# Crystals that contain aluminium: formation energy and volume per atom

For this report, 16 crystals that contain aluminium were studied. Their formation energy and volume per atom, as calculated with PET-OMAD-S in UPET 0.3.1, are shown in the table. The mean atomic mass is included for comparison. It is found from the formula rather than from the calculations.

```
crystal,formation energy (eV/atom),volume per atom (Å³),mean atomic mass (u)
Sc2AlInN4 (Pmm2),-1.2389,10.87,35.97
YAl2Ga3N6 (Cm),-0.9825,12.00,36.34
Zr3Al3C5 (P6_3/mmc),-0.6022,12.01,37.70
YAl2Ga3N6 (P3m1),-0.9542,12.05,36.34
AlCuPt (Imma),-0.4308,13.24,95.20
Al2Ru (I4/mmm),-0.6569,13.66,51.68
AlGaIn6N8 (Pm),-0.2077,14.36,56.11
AlIr (Pnma),-0.5985,14.39,109.60
TiTaNbAl9 (Cm),-0.3814,15.60,47.05
TaAl (C2/m),-0.1390,16.52,103.97
AlIn (P4/mmm),0.1621,21.12,70.90
AlAs (P4_2/mnm),-0.3638,24.00,50.95
AlIn3P4 (R3m),-0.2758,24.10,61.92
Al3Ga3Sb2As4 (Pm),-0.2560,24.77,69.44
AlGaBiAs (I2_12_12_1),-0.1095,26.88,95.15
Al3InBi3As (Cm),0.0156,30.68,112.20
```

On the whole, the formation energy tends to be higher where the volume per atom is larger. AlAs departs from this tendency: its volume per atom is larger than that of AlGaIn6N8 (24.00 Å³ against 14.36 Å³), yet its formation energy is lower (-0.3638 eV/atom against -0.2077 eV/atom). Taking only the 4 crystals that contain arsenic, the mean volume per atom comes out as 26.58 Å³, compared with 14.99 Å³ for the remaining ones.